This entry covers 18 crystals of three elements. Their band gaps come from HSE06 calculations run in VASP 6.6.1. The structures used here come from an earlier relaxation with PBE. The mean atomic mass needs no calculation, since the formula alone fixes it.

| crystal | band gap (eV) | mean atomic mass (u) |
|---|---|---|
| EuAgAs (P6_3/mmc) | 0.0 | 112 |
| ZrW3O8 (P-4m2) | 0.0 | 64 |
| Pb5Se3S2 (R-3m) | 0.9 | 134 |
| BaMg2As2 (P-3m1) | 1.7 | 67 |
| Al3Ga2As5 (I-4m2) | 1.8 | 60 |
| ScGaS3 (R3c) | 2.2 | 42 |
| K2PtBr6 (Fm-3m) | 2.2 | 84 |
| YAl3P4 (Cm) | 2.4 | 37 |
| LiAg3Br4 (C2/m) | 2.6 | 81 |
| AlGa4N5 (I-4m2) | 3.2 | 38 |
| RbTaO3 (P4mm) | 3.4 | 63 |
| AlInO3 (R-3c) | 3.6 | 38 |
| ScTaO4 (Cmmm) | 4.0 | 48 |
| SnSiO4 (P-6m2) | 4.4 | 35 |
| CoCO3 (R-3c) | 4.6 | 24 |
| HfSiO4 (Pmma) | 5.8 | 45 |
| CaSO4 (F-43m) | 6.6 | 23 |
| HfZnF6 (Fm-3m) | 8.6 | 45 |

On average, the band gap comes to 1.2 eV for the 3 crystals that contain arsenic and to 3.6 eV for the remaining ones. As a rule, the mean atomic mass goes down as the band gap goes up, though not in every case.

ScTaO4 does not fit this tendency. Its band gap is larger than that of YAl3P4 (4.0 eV against 2.4 eV), yet its mean atomic mass is higher (48 u against 37 u). The same break in the trend shows up for RbTaO3 and ScGaS3. Although RbTaO3 has the larger band gap of the two (3.4 eV versus 2.2 eV), its mean atomic mass (63 u) is higher than that of ScGaS3 (42 u).